For 12 crystals that contain palladium, the Poisson's ratio, bulk modulus and formation energy were computed at the PBEsol level in the unnamed plane-wave code and are listed here.

\begin{tabular}{lrrrr}
\hline
crystal & structure & Poisson's ratio & bulk modulus (GPa) & formation energy (eV/atom) \\
\hline
AgAuPd2Sn & P3m1 & 0.4132 & 127.3 & -0.1920 \\
Pd5Pt3 & R-3m & 0.3706 & 237.5 & -0.0264 \\
AgPdSnSb & P3m1 & 0.3665 & 89.3 & -0.2618 \\
Cu2AuPd6Sn3 & Pmmm & 0.3653 & 166.5 & -0.3946 \\
NiCuPdSn & Pmmm & 0.3413 & 168.7 & -0.2566 \\
AlCuPd2 & Pmmm & 0.3351 & 177.6 & -0.5776 \\
PdPtSiGe & Pmc2\_1 & 0.3278 & 167.1 & -0.5926 \\
Mg2Pd3O8 & P6\_3mc & 0.3272 & 135.5 & -1.1716 \\
SrCuPdGe2 & I-4m2 & 0.3180 & 86.5 & -0.5615 \\
PdSnS & Pca2\_1 & 0.3082 & 112.4 & -0.5732 \\
CaPd5 & P6/mmm & 0.3072 & 137.7 & -0.3355 \\
ScPdSi & P-62m & 0.2858 & 145.2 & -1.0435 \\
\hline
\end{tabular}

Across the table, the bulk modulus gave no clear indication of the Poisson's ratio. The bulk modulus was highest for Pd5Pt3 (237.5 GPa) and lowest for SrCuPdGe2 (86.5 GPa).